Calculations with PBEsol in GPAW yield the mean nearest-neighbour distance and electron affinity of the 10 single layers in the table.

\begin{tabular}{lrr}
\hline
crystal & mean nearest-neighbour distance (Å) & electron affinity (eV) \\
\hline
GaSBr & 2.4545 & 4.9 \\
GaIn5Te3Se3 & 2.6312 & 4.1 \\
SbCl3 & 2.6589 & 4.3 \\
PtSnTe4 & 2.7186 & 4.9 \\
PbSb2Te4 & 3.0556 & 4.3 \\
SrO & 2.4463 & 1.2 \\
Al3GaTe2SeS & 2.4973 & 3.9 \\
Hf3Se2S4 & 2.5578 & 5.2 \\
ZrTe2O8 & 1.8289 & 6.2 \\
ScSbI6 & 2.8826 & 3.9 \\
\hline
\end{tabular}

Across these crystals, the mean nearest-neighbour distance gives no clear indication of the electron affinity. At the extremes of mean nearest-neighbour distance stand PbSb2Te4 with 3.0556 Å and ZrTe2O8 with 1.8289 Å.